## Crystals of four elements: band gaps

Below are band gaps for 15 crystals of four elements. They come from calculations with G0W0@PBE, carried out in VASP 6.6.1. All structures had first been relaxed using PBEsol. The mean atomic mass is fixed by the formula and is not an output of the calculations.

```json
[
  {"crystal": "AlGaInP3 (Imm2)", "mean atomic mass (u)": 50.7, "band gap (eV)": 2.15},
  {"crystal": "AlGaInSb3 (Cm)", "mean atomic mass (u)": 96.1, "band gap (eV)": 0.94},
  {"crystal": "Ca4ZnCdN4 (Cmmm)", "mean atomic mass (u)": 39.4, "band gap (eV)": 0.96},
  {"crystal": "Sr2ZrTiO6 (P4mm)", "mean atomic mass (u)": 41.0, "band gap (eV)": 3.75},
  {"crystal": "ZrHfN2F2 (P-4m2)", "mean atomic mass (u)": 56.0, "band gap (eV)": 4.75},
  {"crystal": "Al2GaInSe6 (P1)", "mean atomic mass (u)": 71.2, "band gap (eV)": 2.33},
  {"crystal": "ScGaInN3 (Imm2)", "mean atomic mass (u)": 45.3, "band gap (eV)": 1.88},
  {"crystal": "CuTeCN (R3m)", "mean atomic mass (u)": 54.3, "band gap (eV)": 2.32},
  {"crystal": "MgZnAsI (P3m1)", "mean atomic mass (u)": 72.9, "band gap (eV)": 1.42},
  {"crystal": "SrTi2PbO6 (Pmm2)", "mean atomic mass (u)": 48.7, "band gap (eV)": 3.59},
  {"crystal": "Li2VBiO6 (R3)", "mean atomic mass (u)": 37.0, "band gap (eV)": 2.28},
  {"crystal": "ScAlGaN3 (I4mm)", "mean atomic mass (u)": 30.6, "band gap (eV)": 1.94},
  {"crystal": "SrCa2SbN (P4/mmm)", "mean atomic mass (u)": 60.7, "band gap (eV)": 0.56},
  {"crystal": "AuCSN (P6_3mc)", "mean atomic mass (u)": 63.8, "band gap (eV)": 1.90},
  {"crystal": "ZnGaPS (R3m)", "mean atomic mass (u)": 49.5, "band gap (eV)": 2.80}
]
```

Of all entries, ZrHfN2F2 shows the largest band gap (4.75 eV) and SrCa2SbN the smallest (0.56 eV). There is no clear link between mean atomic mass and band gap in this set.